**Calculated mean nearest-neighbour distance, energy above the bulk and layer spacing for sheets that contain sulfur**

For 12 sheets that contain sulfur, the mean nearest-neighbour distance, energy above the bulk and layer spacing were calculated with MACE-MPA-0+D3(BJ), using MACE. The results are given in the following table.

```
crystal,form,mean nearest-neighbour distance (Å),energy above the bulk (J/m²),layer spacing (Å)
Bi2Sb2TeSe3S2,2 layers,2.8146,0.366,9.608
Sn3Se5S,4 layers,2.6721,0.388,6.044
In6Se5S,2 layers,2.6321,0.283,8.546
ZrSeS,5 layers,2.6033,0.451,5.947
HfSeS,4 layers,2.5762,0.441,5.893
ZrS2,2 layers,2.5623,0.412,5.749
PtSiTeSe2S,2 layers,2.4290,0.498,5.804
W3MoSe2S6,2 layers,2.4262,0.503,6.283
Nb2SeS3Br4,2 layers,2.4258,0.376,6.306
Sb2S2O,2 layers,2.4196,0.674,13.440
W2MoS6,2 layers,2.4029,0.511,6.064
PtS2,3 layers,2.3956,0.642,4.926
```

The data indicate that a smaller mean nearest-neighbour distance is usually found alongside a higher energy above the bulk. ZrSeS and Nb2SeS3Br4 do not follow the tendency. The energy above the bulk is 0.451 J/m² for ZrSeS and 0.376 J/m² for Nb2SeS3Br4, so higher for ZrSeS, while the mean nearest-neighbour distance of ZrSeS (2.6033 Å) is larger than that of Nb2SeS3Br4 (2.4258 Å). The 8 crystals that contain selenium have a mean energy above the bulk of 0.413 J/m². The others have a mean of 0.560 J/m².